## Sheets that contain tellurium, with calculated band gap, ionisation energy and electron affinity

Values of band gap, ionisation energy and electron affinity for 9 sheets that contain tellurium. They were calculated in VASP with HSEsol. Geometries were not relaxed here. They were taken from a relaxation with r2SCAN.

```
crystal,band gap (eV),ionisation energy (eV),electron affinity (eV)
ScTeCl,2.942,7.609,4.7
ZrHfTeSe2S,0.656,5.528,4.9
Hf2TeSe2S,0.714,5.487,4.8
ZrHf3Te2Se4S2,0.683,5.508,4.8
Zr3HfTe2Se4S2,0.655,5.550,4.9
Bi2Sb2Te4SeS,1.099,5.604,4.5
BiSbTe2S,1.212,5.681,4.5
WTe2,1.435,5.131,3.7
Zr2TeSe2S,0.656,5.570,4.9
```

ScTeCl has the largest band gap in the table, 2.942 eV. Zr3HfTe2Se4S2 has the smallest band gap, 0.655 eV. Electron affinity and band gap tend to move in opposite directions. Where the electron affinity is larger, the band gap is mostly smaller. An example that breaks the trend is ScTeCl, whose electron affinity of 4.7 eV is larger than the 4.5 eV of Bi2Sb2Te4SeS, but whose band gap of 2.942 eV is larger than the 1.099 eV of Bi2Sb2Te4SeS. The mean band gap is 0.744 eV over the 6 crystals that contain selenium. Over the others it is 1.863 eV.